Here are the calculated mean nearest-neighbour distance, density and band gap of 9 crystals of space group Fdd2. Method: PBEsol, run in the unnamed code. The column with mean atomic mass needs no calculation. The formula fixes it. Band gaps calculated with PBEsol tend to be smaller than measured ones.

| crystal | mean nearest-neighbour distance (Å) | density (g/cm³) | mean atomic mass (u) | band gap (eV) |
|---|---|---|---|---|
| WSiGe | 2.620 | 11.141 | 94.85 | 0.00 |
| SnSe2 | 2.551 | 5.056 | 92.22 | 1.00 |
| PdPtSi4 | 2.391 | 7.314 | 68.97 | 0.00 |
| MoSiGe | 2.579 | 7.752 | 65.55 | 0.00 |
| Ag2O3 | 1.977 | 7.074 | 52.75 | 0.44 |
| TiSiGe | 2.568 | 5.622 | 49.53 | 0.00 |
| GeS2 | 2.229 | 2.752 | 45.58 | 2.36 |
| Co4BC | 1.878 | 7.988 | 43.09 | 0.00 |
| NaLiH4N2 | 1.336 | 1.406 | 7.75 | 2.17 |

Where the mean atomic mass is higher, the mean nearest-neighbour distance is usually larger too. SnSe2 is an exception. Its mean atomic mass is higher than that of MoSiGe (92.22 u against 65.55 u), but its mean nearest-neighbour distance is smaller (2.551 Å against 2.579 Å). The mean nearest-neighbour distance is largest for WSiGe, with 2.620 Å, and smallest for NaLiH4N2, with 1.336 Å.